# Formation energy, density and volume per atom of crystals of space group Pm

Using PET-OMat-S+D3(BJ) in UPET 0.3.1, we calculated the formation energy, density and volume per atom of 9 crystals of space group Pm, and the results are listed below. The column for mean atomic mass is taken from the formula of each crystal, not from the calculations.

```
crystal      formation energy (eV/atom)  density (g/cm³)  volume per atom (Å³)  mean atomic mass (u)
HfSi4GeN8                       -1.0419            4.785                  11.8                 33.97
V3B3N8                          -0.5806            3.674                   9.6                 21.24
NbBiSe2S2                       -0.5792            5.922                  24.5                 87.32
Al2InBP4                        -0.2785            3.344                  18.8                 37.94
AlGa2BAs4                       -0.1296            4.861                  20.4                 59.62
Al2InBAs4                       -0.1131            4.637                  21.5                 59.91
Ge5SnN8                         -0.1058            5.371                  13.1                 42.42
Sb2As2Te5Se                     -0.0687            6.490                  28.4                111.03
Al2InBSb4                        0.1622            5.067                  27.3                 83.33
```

Crystals with a higher formation energy tend to have a larger volume per atom as well, though there are exceptions. Exceptions exist. For Ge5SnN8, the formation energy is -0.1058 eV/atom and the volume per atom 13.1 Å³, for NbBiSe2S2 they are -0.5792 eV/atom and 24.5 Å³, so the formation energy of Ge5SnN8 is higher while its volume per atom is smaller. With one element replaced by its heavier group neighbour at each step, the formation energy climbs throughout: Al2InBP4 -0.2785 eV/atom, Al2InBAs4 -0.1131 eV/atom, Al2InBSb4 0.1622 eV/atom.